# Density of states near the Fermi level, maximum shift of a host atom and outward shift of the neighbours across point defects in crystals that contain gallium, as calculated

The table below lists the density of states near the Fermi level, maximum shift of a host atom and outward shift of the neighbours of 12 point defects in crystals that contain gallium, all calculated with r2SCAN in the unnamed plane-wave code.

| crystal | crystal structure | defect | DOS within 0.4 eV of the Fermi level (states/eV per atom) | max. shift of a host atom (Å) | mean outward shift of neighbours (Å) |
|---|---|---|---|---|---|
| Ga2Ag9Sn | P-3m1 | Sn-on-Ga antisite, cell of 36 atoms | 0.294 | 0.06 | 0.053 |
| GaInTe2 | P4/mmm | Ga vacancy, cell of 31 atoms | 0.382 | 0.09 | 0.080 |
| BaGa6Ir | P4/mmm | Ga-on-Ir antisite, cell of 32 atoms | 0.324 | 0.12 | 0.117 |
| Mg2Ga3Ru | R-3m | Mg vacancy, cell of 23 atoms | 0.393 | 0.12 | -0.021 |
| GaInBAs3 | P3m1 | In-on-Ga antisite, cell of 24 atoms | 0.042 | 0.12 | 0.118 |
| Ga4In2Sb3P3 | Pmm2 | In-on-Ga antisite (next to 4 P), cell of 24 atoms | 0.024 | 0.13 | 0.122 |
| Ga3In5Ir4 | P-43m | Ga-on-In antisite (site 3 of 3), cell of 48 atoms | 0.456 | 0.14 | -0.143 |
| Ga4Sb2AsP | Cm | Ga-on-Sb antisite (site 1 of 2), cell of 32 atoms | 0.143 | 0.21 | -0.163 |
| GaInP2 | R-3m | P vacancy, cell of 27 atoms | 0.283 | 0.25 | 0.198 |
| AlGaBi2 | P3m1 | Al vacancy, cell of 35 atoms | 0.232 | 0.37 | -0.317 |
| La2Al2GaAs | Imm2 | La-on-Ga antisite, cell of 30 atoms | 0.404 | 0.40 | 0.021 |
| Ga4In2Sb5As | Pm | Ga vacancy (site 3 of 4), cell of 23 atoms | 0.148 | 2.14 | -0.510 |

No other crystal in the table reaches the density of states near the Fermi level of the Ga-on-In antisite in Ga3In5Ir4, 0.456 states/eV per atom, and none falls below that of the In-on-Ga antisite in Ga4In2Sb3P3, 0.024 states/eV per atom. Knowing the density of states near the Fermi level of a crystal here says little about its outward shift of the neighbours. Among the 3 crystals that contain antimony, the mean density of states near the Fermi level is 0.105 states/eV per atom, compared with 0.312 states/eV per atom among the others.